## Computed ionisation energy, electron affinity and band gap of selected single layers

The table below lists the ionisation energy, electron affinity and band gap of 7 single layers, all calculated with vdW-DF2 in SIESTA. Prior to the calculations reported here, each structure was relaxed with PBEsol.

| crystal | ionisation energy (eV) | electron affinity (eV) | band gap (eV) |
|---|---|---|---|
| As2O3 | 6.34 | 1.996 | 4.344 |
| As2S3 | 5.82 | 3.862 | 1.962 |
| CrBr3 | 6.30 | 4.549 | 1.751 |
| As2Se3 | 5.51 | 4.073 | 1.440 |
| ZrS3 | 6.25 | 5.048 | 1.205 |
| HfS3 | 6.21 | 5.016 | 1.194 |
| ZrHfS6 | 6.23 | 5.042 | 1.187 |

Broadly speaking, the electron affinity falls as the band gap rises, though there are some exceptions. CrBr3 and As2Se3 are a case where the tendency fails, since CrBr3 has the larger band gap (1.751 eV compared with 1.440 eV) but an electron affinity that is larger (4.549 eV compared with 4.073 eV).